Computed effective electron mass and effective hole mass of crystals that contain indium

For 14 crystals that contain indium the effective electron mass and effective hole mass were computed with LDA, using VASP 6.6.1, and the results are listed below. Before these calculations, the structures had been relaxed with a different method, PBEsol. Unlike the other columns, the mean atomic mass does not depend on the calculations. It is given by the formula.

| crystal | structure | electron mass (mₑ) | hole mass (mₑ) | mean atomic mass (u) |
|---|---|---|---|---|
| Al2In3As5 | Imm2 | 0.030 | 0.068 | 77.30 |
| Al2In6SbAsP6 | Cm | 0.060 | 0.133 | 70.34 |
| Al3InAs3P | Pm | 0.278 | 0.221 | 56.44 |
| AlGaInP3 | C222 | 0.193 | 0.232 | 50.74 |
| Ga4InP5 | R3m | 0.100 | 0.238 | 54.86 |
| AlGa3In2N6 | P31m | 0.146 | 0.397 | 45.82 |
| ScInN2 | P-3m1 | 0.370 | 0.406 | 46.95 |
| ScInN2 | P3m1 | 0.532 | 0.407 | 46.95 |
| ScInN2 | Pm | 0.410 | 0.569 | 46.95 |
| ScInN2 | Fd-3m | 0.289 | 0.626 | 46.95 |
| YSc2In2N5 | P1 | 0.475 | 0.817 | 47.85 |
| Ba3In2O6 | I4/mmm | 0.307 | 0.989 | 67.06 |
| AlGaIn2O6 | R3 | 0.231 | 1.911 | 42.23 |
| ScInSi2O7 | C2 | 0.531 | 2.250 | 29.81 |

- The largest effective hole mass in the table belongs to ScInSi2O7 (2.250 mₑ), and the smallest to Al2In3As5 (0.068 mₑ).
- On the whole, the effective hole mass rises along with the effective electron mass: where the effective electron mass is larger, the effective hole mass is usually larger too.
- The trend does not hold everywhere. ScInN2 (P3m1) has a larger effective electron mass than AlGaIn2O6 (0.532 mₑ vs. 0.231 mₑ), and still its effective hole mass (0.407 mₑ) is smaller than that of AlGaIn2O6 (1.911 mₑ).
- A similar effective electron mass does not mean a similar effective hole mass. ScInN2 (P3m1) has 0.532 mₑ and ScInSi2O7 has 0.531 mₑ, yet the effective hole masses are 0.407 mₑ and 2.250 mₑ.
- The 3 crystals that contain oxygen have a mean effective hole mass of 1.717 mₑ, while the rest average 0.374 mₑ.